## Calculated substitution energy and maximum gap near the Fermi level for iodine-doped crystals that contain selenium

We look at 12 iodine-doped crystals that contain selenium. Their substitution energy and maximum gap near the Fermi level were calculated with r2SCAN. The code was VASP 6.6.1.

| crystal | crystal structure | defect | substitution energy (eV) | max. gap near the Fermi level (eV) |
|---|---|---|---|---|
| MgSe2 | Pa-3 | I-doped, cell of 24 atoms | 0.9 | 0.8 |
| Zn3Cd3TeSe5 | P3m1 | I-doped, cell of 36 atoms | 1.5 | 0.9 |
| Bi3SbTe3Se3 | – | I-doped, sheet, cell of 20 atoms | 0.4 | 0.9 |
| BiSbTeSe2 | – | I-doped, sheet, cell of 35 atoms | 0.1 | 1.1 |
| ZnCdSeS | P3m1 | I-doped, cell of 36 atoms | 1.5 | 1.1 |
| SrGa2Te2Se2 | Cccm | I-doped, cell of 28 atoms | 1.1 | 1.2 |
| Mg2Zn2HgSe5 | I-4m2 | I-doped, cell of 50 atoms | 1.8 | 1.3 |
| K3BaSe2Cl | P4/mmm | I-doped, cell of 28 atoms | 1.1 | 1.3 |
| Mg4ZnHgSe2S4 | Cm | I-doped, cell of 24 atoms | 2.0 | 1.5 |
| Mg2Cd3Se5 | I-4m2 | I-doped, cell of 50 atoms | 1.4 | 1.8 |
| Mg2ZnCdSe4 | I-42m | I-doped, cell of 32 atoms | 2.0 | 2.1 |
| Mg2CdSe3 | Cc | I-doped, cell of 36 atoms | 2.1 | 2.4 |

There is a tendency here. A larger maximum gap near the Fermi level mostly means a higher substitution energy. Compare I-doped SrGa2Te2Se2 with I-doped Zn3Cd3TeSe5. I-doped SrGa2Te2Se2 has the larger maximum gap near the Fermi level: 1.2 eV against 0.9 eV. Its substitution energy is lower, though: 1.1 eV against 1.5 eV.

The defect energies assume neutral defects. The reference for exchanged atoms is the pure elements.